The following values of degree of spin polarisation near the Fermi level and density of states near the Fermi level for 12 crystals that contain nickel are calculated, not measured. The calculations used r2SCAN+rVV10 as implemented in VASP. Structural relaxation was carried out separately, with PBE, before these values were calculated. Unlike the other columns, the mean atomic mass is fixed by the formula and was not calculated.

```
crystal             degree of spin polarisation (%)  mean atomic mass (u)  DOS within 0.2 eV of the Fermi level (states/eV per atom)
Hf2CoNi3Si4 (C222)                                1                    70                                                      0.411
Mn3Ni3Ge2 (R-3m)                                  2                    61                                                      0.576
MnAlNi (P6_3/mmc)                                 7                    47                                                      0.434
CaNi3C (Pm-3m)                                   14                    46                                                      0.470
CdNiAu3Se4 (P-43m)                               22                   120                                                      0.525
Fe3NiB4 (Cm)                                     40                    34                                                      0.511
Ni2PdPt (R-3m)                                   46                   105                                                      0.584
LiNi3C (Pm-3m)                                   47                    39                                                      0.599
FeNi2Pt (R-3m)                                   69                    92                                                      1.003
Co2NiPd (Pmmm)                                   69                    71                                                      0.864
Ni3Pd (Fm-3m)                                    75                    71                                                      1.025
FeCo2Ni (R-3m)                                   75                    58                                                      1.035
```

With nearly identical density of states near the Fermi level (0.576 states/eV per atom for Mn3Ni3Ge2, 0.584 states/eV per atom for Ni2PdPt), the two crystals still show a clear difference in degree of spin polarisation near the Fermi level: 2 % and 46 % respectively. Where the density of states near the Fermi level is higher, the degree of spin polarisation near the Fermi level is usually higher too, although the relation is not strict. Compare Mn3Ni3Ge2 and CaNi3C: the density of states near the Fermi level is higher for Mn3Ni3Ge2 (0.576 states/eV per atom as opposed to 0.470 states/eV per atom), yet the degree of spin polarisation near the Fermi level of Mn3Ni3Ge2 is lower, at 2 % against 14 %. Crystals that contain palladium, of which there are 3, have a mean degree of spin polarisation near the Fermi level of 63 %. The rest average 31 %.